Nitrogen vacancies: maximum shift of a host atom and defect formation energy

We calculated the maximum shift of a host atom and defect formation energy of 9 nitrogen vacancies with PBE, using VASP. The results are given in the table.

```
crystal    crystal structure                                                     defect  max. shift of a host atom (Å)  defect formation energy (eV)
GaIn5N6                 P3m1                  N vacancy (site 1 of 6), cell of 35 atoms                            0.2                           1.6
Al2GaN3                 P3m1                  N vacancy (site 4 of 6), cell of 47 atoms                            0.1                           5.6
Sc2AlN3                 Immm                  N vacancy (site 1 of 2), cell of 29 atoms                            0.1                           3.1
ZnIn6GeN8               P3m1                  N vacancy (site 4 of 4), cell of 31 atoms                            0.1                           1.5
TaN                    P-62m                                N vacancy, cell of 35 atoms                            0.1                           0.9
ZrHfTiN3                I4mm  N vacancy (next to 4 Hf, 1 Ti and 1 Zr), cell of 29 atoms                            0.1                           3.3
Al3PN2                  Imm2                                N vacancy, cell of 29 atoms                            0.2                           4.5
ZrHfN2                 P-6m2                                N vacancy, cell of 35 atoms                            0.1                           3.3
Ti2CN                   Pmm2                                N vacancy, cell of 31 atoms                            0.1                           2.6
```

The maximum shift of a host atom shows no clear trend with the defect formation energy. For the 3 crystals that contain aluminium, the mean defect formation energy is 4.4 eV, against 2.2 eV for the rest. The highest defect formation energy in the table is that of the N vacancy in Al2GaN3, 5.6 eV. The lowest is that of the N vacancy in TaN, 0.9 eV. The defects carry no charge. Their energies refer to atoms exchanged with the pure elements.